The volume per atom, density and minimum direct gap in this table rest on calculations with PBE in VASP and cover 17 crystals of space group P3m1. The calculations do not produce the mean atomic mass. The formula alone determines it.

```
crystal      volume per atom (Å³)  density (g/cm³)  mean atomic mass (u)  minimum direct gap (eV)
Ti3SnO8                      25.9            2.084                 32.53                     3.47
AlBP2                        16.1            2.568                 24.93                     1.21
Sc2CS                        20.1            2.764                 33.50                     1.34
Na2LiBr2Cl                   23.8            2.883                 41.36                     4.29
Rb3BiSbCl9                   34.9            3.082                 64.73                     2.84
ZnSn2S3                      29.9            3.689                 66.50                     1.46
Li2CuBr2Cl                   20.0            3.775                 45.45                     1.80
GaAl3N4                      10.9            3.931                 25.84                     3.18
MgCd3S4                      25.3            4.013                 61.22                     1.44
Ga2AsP                       22.2            4.580                 61.34                     0.70
ZnSnTeSe                     34.1            4.753                 97.67                     1.11
SrLiLaTi3O9                  12.1            4.767                 34.74                     2.34
LiAuCl2                      23.6            4.836                 68.70                     1.28
MgZn7O8                      12.4            5.114                 38.12                     0.88
Pb3SeS2                      36.6            5.786                127.45                     1.33
Cd5HgTe6                     36.5            5.799                127.35                     0.21
Pb2TeSe                      41.1            6.274                155.24                     1.13
```

In most pairs of crystals, the one with the larger volume per atom also has the higher mean atomic mass. Against the trend, the mean atomic mass of Ti3SnO8 is lower than that of Li2CuBr2Cl, 32.53 u against 45.45 u, although its volume per atom is larger, 25.9 Å³ against 20.0 Å³. Averaged over the 3 crystals that contain selenium, the volume per atom is 37.3 Å³. The remaining crystals average 22.4 Å³. The table places Pb2TeSe at the top in volume per atom with 41.1 Å³ and GaAl3N4 at the bottom with 10.9 Å³.

The volumes that PBE gives usually exceed the measured ones slightly, so the densities fall slightly short.